**Volume per atom and formation energy for a set of crystals of space group R-3m**

Table 1 lists the volume per atom and formation energy of 10 crystals of space group R-3m, calculated at the PBE level with GPAW.

\begin{tabular}{lrr}
\hline
crystal & volume per atom (Å³) & formation energy (eV/atom) \\
\hline
GaFe3Bi & 15.501 & 0.10 \\
Si3Ge3N8 & 9.369 & -0.32 \\
AgRu & 15.637 & 0.55 \\
LiGaTe2 & 24.972 & -0.45 \\
NaInCl4 & 24.983 & -1.21 \\
GaInN2 & 11.364 & 0.21 \\
AlCuF4 & 10.961 & -2.27 \\
NaPd2O3 & 15.258 & -0.74 \\
Cd2AsCl & 24.465 & -0.36 \\
FePd & 13.959 & 0.01 \\
\hline
\end{tabular}

Of all entries, NaInCl4 has the largest volume per atom (24.983 Å³) and Si3Ge3N8 the smallest (9.369 Å³). In the present data, formation energy and volume per atom vary largely independently of each other.

With PBE, calculated volumes tend to be slightly too large, and the densities correspondingly slightly too low.